Degree of spin polarisation near the Fermi level and maximum atomic spin moment across crystals that contain oxygen

The table lists degree of spin polarisation near the Fermi level and maximum atomic spin moment for 14 crystals that contain oxygen, all computed with PBE in VASP. Relaxation was done separately, with LDA. Whether every crystal here can actually be made is not something these calculations tell you. Some are purely hypothetical.

```
crystal      structure  degree of spin polarisation (%)  max. spin moment of an atom (μB)
Ba2GaFeO4F2     I4/mmm                            64.95                               3.5
Ba2TaFeO6       P4/mmm                            45.07                               3.2
Mn2SeO           I-4m2                            54.55                               3.1
Cr2SeO           P-4m2                            44.38                               2.8
Fe2SeO           I-4m2                            68.48                               2.7
La2MnRuO6        Fm-3m                            27.33                               2.6
Sr2HfFeO6        Fm-3m                           100.00                               1.6
La2CoRuO6        Fm-3m                            52.99                               1.6
BaSrRu2O6         Imm2                            14.59                               1.2
CaVPbO4           I4mm                            83.38                               0.8
Ba2TaRuO6       P4/mmm                            28.27                               0.8
BaCaVO4           I4mm                            83.50                               0.7
SrCaVO4           I4mm                            81.75                               0.7
Zn3CuO4           C2/m                             2.07                               0.6
```

Sr2HfFeO6 has the highest degree of spin polarisation near the Fermi level (100.00 %), Zn3CuO4 the lowest (2.07 %). There is no clear relation between the maximum atomic spin moment and the degree of spin polarisation near the Fermi level in this table. Mean degree of spin polarisation near the Fermi level: 82.88 % for the 3 crystals that contain calcium, 45.70 % for the others.